Results for crystals of two elements: minimum direct gaps

The table lists the minimum direct gaps of 12 crystals of two elements, calculated with PBE+U in SIESTA. Before the present calculations, each structure was relaxed with PBE. The column for mean atomic mass is derived from the formula of each crystal and involves no calculation.

```
crystal          mean atomic mass (u)  minimum direct gap (eV)
HfO2 (P4_2/nmc)                 70.16                    4.721
ZrO2 (P4_2/nmc)                 41.07                    4.045
ZrO2 (Pca2_1)                   41.07                    3.892
TiO2 (Pnma)                     26.62                    3.502
GeO2 (C222_1)                   34.88                    3.330
TiO2 (I4_1/amd)                 26.62                    2.836
TiO2 (Pbca)                     26.62                    2.672
TiO2 (fluorite)                 26.62                    2.308
SnO2 (C222_1)                   50.24                    2.204
TiO2 (P4_2/mnm)                 26.62                    2.146
MnO2 (Pnma)                     28.98                    1.880
SnO2 (Pbcn)                     50.24                    0.783
```

Across the table, HfO2 is at the top end of the minimum direct gap range with 4.721 eV, and SnO2 (Pbcn) is at the bottom end with 0.783 eV. No consistent trend links the minimum direct gap to the mean atomic mass across these crystals.